Density of states near the Fermi level and defect formation energy for a set of point defects in crystals that contain tungsten

Listed below are the density of states near the Fermi level and defect formation energy of 12 point defects in crystals that contain tungsten. None of the values is taken from experiment: each was calculated with PBEsol, with GPAW used for the runs.

| crystal | crystal structure | defect | DOS within 0.4 eV of the Fermi level (states/eV per atom) | defect formation energy (eV) |
|---|---|---|---|---|
| Hf9W4S | P6_3/mmc | S interstitial, cell of 29 atoms | 0.8 | -2.746 |
| TaWCN | Pmm2 | N-on-C antisite, cell of 32 atoms | 0.1 | -1.021 |
| WMoN2 | P6_3/mmc | Mo-on-W antisite, cell of 32 atoms | 0.4 | -0.544 |
| Al5CuWMo | P4/mmm | W vacancy, cell of 31 atoms | 0.3 | 1.285 |
| W2Ge3 | I4/mmm | Ge-on-W antisite, cell of 25 atoms | 0.5 | 1.953 |
| TaCo6W | P4/mmm | W-on-Co antisite (next to 8 Co and 4 W), −3.6% biaxial strain in the (001) plane, cell of 32 atoms | 0.9 | 2.141 |
| WMo2Ge6 | C2/m | Mo-on-Ge antisite (next to 5 Ge and 5 Mo), cell of 27 atoms | 0.3 | 2.370 |
| WSiC2 | R3m | C-on-Si antisite, cell of 28 atoms | 0.4 | 2.803 |
| TiTaWN3 | P-6 | W vacancy, cell of 35 atoms | 0.2 | 3.381 |
| Nb2W3 | I4/mmm | W vacancy (next to 4 Nb and 4 W), cell of 24 atoms | 0.7 | 3.758 |
| ZrWC | P3m1 | W vacancy, cell of 26 atoms | 0.6 | 3.863 |
| Ti2NbWO8 | Cmmm | O vacancy (next to 1 Nb and 2 Ti), cell of 23 atoms | 0.5 | 5.975 |

If the crystals are sorted by density of states near the Fermi level, the values of defect formation energy show no recognisable trend. At one end of the range lies the O vacancy in Ti2NbWO8, whose defect formation energy of 5.975 eV is the highest in the table. At the other end lies the S interstitial in Hf9W4S, with -2.746 eV.

The defects considered carry no charge, and the atoms added or removed are exchanged with the pure elements.